Computed values of electron affinity, ionisation energy and minimum direct gap for sheets that contain selenium

This table contains 11 sheets that contain selenium together with their electron affinity, ionisation energy and minimum direct gap. None of the values were taken from elsewhere, since I calculated all of them with PBE0@PBE in GPAW 26.7.0. All structures were taken from an earlier relaxation with r2SCAN+D3(BJ).

```
crystal,form,electron affinity (eV),ionisation energy (eV),minimum direct gap (eV)
Sn2Se3S,2 layers,4.71,6.9,2.2
Bi2Se3,2 layers,4.68,6.2,1.6
Hf2SeS3,single layer,4.41,6.9,2.6
Hf2Se3S,2 layers,4.40,6.5,2.2
HfSe2,single layer,4.26,6.4,3.1
InSe,2 layers,3.34,6.1,2.9
Ga4TeSe3,2 layers,3.25,5.9,2.7
As2Se3,2 layers,3.22,6.2,3.2
WSe2,2 layers,3.04,5.6,2.7
GaSe,single layer,3.04,6.6,3.7
AlSe,2 layers,2.91,5.8,3.8
```

When I compared the minimum direct gap with the electron affinity, a larger minimum direct gap was most of the time linked to a smaller electron affinity. An example that breaks the pattern is HfSe2 compared with WSe2. Its minimum direct gap (3.1 eV) is larger than that of WSe2 (2.7 eV), and still its electron affinity (4.26 eV) is larger than the 3.04 eV of WSe2. For the 3 crystals that contain sulfur, I got a mean minimum direct gap of 2.3 eV, compared with 3.0 eV for all other crystals in the table. I found the largest minimum direct gap for AlSe, at 3.8 eV, while the smallest belongs to Bi2Se3, at 1.6 eV.